# Volume per atom and density for crystals that contain tantalum

The volume per atom and density of 8 crystals that contain tantalum were calculated with PBE in VASP and are listed below. The column of mean atomic mass is derived from the formula alone. PBE usually gives volumes slightly larger than measured, and so densities slightly too low.

```
crystal  structure  volume per atom (Å³)  density (g/cm³)  mean atomic mass (u)
TaRh3N4      Pm-3m                 10.33             11.0                 68.21
TaCuTe2     P6_3mc                 21.62              9.6                124.92
TaGe3       P4/mmm                 17.23              9.6                 99.71
Ta2SiO3     P6/mmm                 17.57              6.9                 73.00
TaSi2           P1                 15.39              8.5                 79.04
Ta4H3         P222                 11.52             15.0                103.83
TaSi2     P6_3/mmc                 15.35              8.6                 79.04
CsTaB         Immm                 38.47              4.7                108.22
```

Density: maximum 15.0 g/cm³ (Ta4H3), minimum 4.7 g/cm³ (CsTaB). Volume per atom and density mostly run opposite: a larger volume per atom usually means a lower density. TaCuTe2 and TaSi2 (P1) go against this. TaCuTe2 has the larger volume per atom (21.62 Å³ against 15.39 Å³), yet its density is higher: 9.6 g/cm³ against 8.5 g/cm³. Mean atomic mass: 124.92 u for TaCuTe2, 79.04 u for TaSi2 (P1). Since density equals mean atomic mass over volume per atom, the heavier atoms of TaCuTe2 make it denser than TaSi2 (P1) despite its larger volume per atom.